### Calculated densities of states near the Fermi level for crystals that contain copper

I ran PBE calculations in FLEUR MaX-R8.1 on 12 crystals that contain copper, and the table below collects their densities of states near the Fermi level. Before these calculations, all structures were relaxed with r2SCAN. I took the mean atomic mass from the formula, not from the calculations.

| crystal | mean atomic mass (u) | DOS within 0.2 eV of the Fermi level (states/eV per atom) |
|---|---|---|
| Ti2CuRu (P4mm) | 65.1 | 0.96 |
| Al6Cu2Rh (C2/m) | 43.5 | 0.29 |
| InCu3AgBi (P-6m2) | 103.7 | 0.32 |
| InCu (Imma) | 89.2 | 0.29 |
| ZrCuSi2 (P4/nmm) | 52.7 | 0.39 |
| Al3CuAg (Cm) | 50.5 | 0.32 |
| LuCuSn (P6_3mc) | 119.1 | 0.15 |
| Cu2Pb (I4/mmm) | 111.4 | 0.40 |
| SrGaCu2 (R-3m) | 71.1 | 0.47 |
| InCu (CsCl type) | 89.2 | 0.41 |
| TiAl3CuPt (Amm2) | 64.6 | 0.46 |
| AlCuRu2 (Heusler) | 73.2 | 1.22 |

I find no clear link between the density of states near the Fermi level and the mean atomic mass for these crystals. I find the highest density of states near the Fermi level for AlCuRu2 (1.22 states/eV per atom) and the lowest for LuCuSn (0.15 states/eV per atom).